**Computed maximum zone-centre phonon frequency without LO shift, elastic constant C12, elastic constant C11 and minimum optical phonon frequency for a set of crystals of four elements**

Using UPET with PET-OMat-S, we calculated the maximum zone-centre phonon frequency without LO shift, elastic constant C12, elastic constant C11 and minimum optical phonon frequency of 10 crystals of four elements. The table summarizes the values.

<table>
<tr><th>crystal</th><th>structure</th><th>max. phonon at Γ, no LO shift (cm⁻¹)</th><th>C12 (GPa)</th><th>C11 (GPa)</th><th>min. optical phonon at Γ (cm⁻¹)</th></tr>
<tr><td>Cs2NiBrCl5</td><td>I4mm</td><td>333.9</td><td>6</td><td>19</td><td>44</td></tr>
<tr><td>V2CuAuSe4</td><td>P-6m2</td><td>358.6</td><td>20</td><td>83</td><td>24</td></tr>
<tr><td>HgPbTeS</td><td>P3m1</td><td>165.7</td><td>22</td><td>46</td><td>11</td></tr>
<tr><td>LaCeSb2Te2</td><td>P4mm</td><td>131.7</td><td>49</td><td>96</td><td>53</td></tr>
<tr><td>BaSrMn2O6</td><td>P-6m2</td><td>651.6</td><td>59</td><td>144</td><td>−65</td></tr>
<tr><td>KLiMoN2</td><td>P-4m2</td><td>652.2</td><td>113</td><td>103</td><td>58</td></tr>
<tr><td>TiCoRuSi6</td><td>I4mm</td><td>403.7</td><td>126</td><td>168</td><td>133</td></tr>
<tr><td>FeCuSn2O6</td><td>R3</td><td>610.4</td><td>135</td><td>282</td><td>88</td></tr>
<tr><td>TiMn2MoO6</td><td>R3</td><td>606.9</td><td>150</td><td>240</td><td>144</td></tr>
<tr><td>VWSi3Ge</td><td>P4mm</td><td>382.3</td><td>150</td><td>296</td><td>140</td></tr>
</table>

In most cases, a higher elastic constant C11 goes together with a higher elastic constant C12. Compare V2CuAuSe4 and HgPbTeS: the elastic constant C11 is higher for V2CuAuSe4 (83 GPa as opposed to 46 GPa), yet the elastic constant C12 of V2CuAuSe4 is lower, at 20 GPa against 22 GPa. Averaged over the 3 crystals that contain oxygen, the elastic constant C11 is 222 GPa, compared with 116 GPa for the rest. For reading the phonon table: a negative frequency is an imaginary one, and its presence means that this form of the structure is not stable.